Computed lattice parameter a, band gap and lattice parameter b of crystals of space group P1 that contain selenium

This page collects calculated values of lattice parameter a, band gap and lattice parameter b for 11 crystals of space group P1 that contain selenium. All calculations were carried out in the unnamed plane-wave code with PBE.

```
crystal         a (Å)  band gap (eV)   b (Å)
Si3SnSe7S        6.06          1.818  6.3358
Li4Ge2Se5S       6.74          1.643  6.9148
Si2Sn2Se7S       6.17          1.618  6.4856
Na3LiFe4Se8      6.73          0.514  7.0000
AlGaIn2SeS5      6.44          0.462  6.4464
GaAuGeTeSe3      5.81          0.407  5.9539
GaAuGeTe3Se      6.03          0.283  6.0845
ZnCd8Hg3Se10S2   8.30          0.190  8.6663
AlGaIn2Se4S2     6.60          0.000  6.6271
Hf2Sn2TeSe2S5    7.51          0.000  7.5367
HfSn3TeSe2S5     7.54          0.000  7.6095
```

In general, the lattice parameter a rises with the lattice parameter b, though not in every case. The trend does not hold for Si2Sn2Se7S and AlGaIn2SeS5. Although the lattice parameter b of Si2Sn2Se7S is larger (6.4856 Å compared with 6.4464 Å), its lattice parameter a of 6.17 Å is smaller than the 6.44 Å of AlGaIn2SeS5.

Splitting the table by whether the crystals contain gallium gives mean lattice parameters a of 6.22 Å for those 4 and 7.01 Å for the rest. Of all entries, ZnCd8Hg3Se10S2 shows the largest lattice parameter a (8.30 Å). At the other end stands GaAuGeTeSe3, with 5.81 Å.